Table of surface energy and density of states near the Fermi level: films that contain silicon

Calculated with PBE in CP2K, the surface energy and density of states near the Fermi level of 12 films that contain silicon are listed here.

```
crystal          crystal structure    film  surface energy (J/m²)  DOS within 0.2 eV of the Fermi level (states/eV per atom)
ZrWSi2(010)                 Pmc2_1  20.0 Å                   1.96                                                      0.668
TiIrSi2(100)                P2_1/m   9.2 Å                   1.07                                                      0.689
CoNi2PtSi4(100)             P2_1/m   7.7 Å                   1.66                                                      0.468
WMoSi4(100)                   C2/m  11.8 Å                   2.44                                                      0.425
NiPdSiGe(100)               Pmn2_1   3.5 Å                   1.18                                                      0.514
ZrHfSi2(010)                Pmc2_1  15.9 Å                   2.31                                                      0.564
ZrSi2(001)                    Cmcm   7.4 Å                   1.55                                                      0.406
W3Si4Ge2(010)                 Fmm2  13.9 Å                   1.88                                                      0.539
HfSi2(100)                    Fddd   3.8 Å                   1.84                                                      0.545
MnSi(001)                    P2_13   6.8 Å                   1.92                                                      0.609
CoSi2(110)                fluorite   5.7 Å                   1.71                                                      0.503
WSiGe(110)                    I4mm  11.6 Å                   1.95                                                      0.608
```

In these data, surface energy does not follow density of states near the Fermi level in any clear way. Averaged over the 4 crystals that contain tungsten, the surface energy is 2.06 J/m², against 1.66 J/m² for the rest. The highest surface energy is that of WMoSi4(100), at 2.44 J/m², and the lowest is that of TiIrSi2(100), at 1.07 J/m².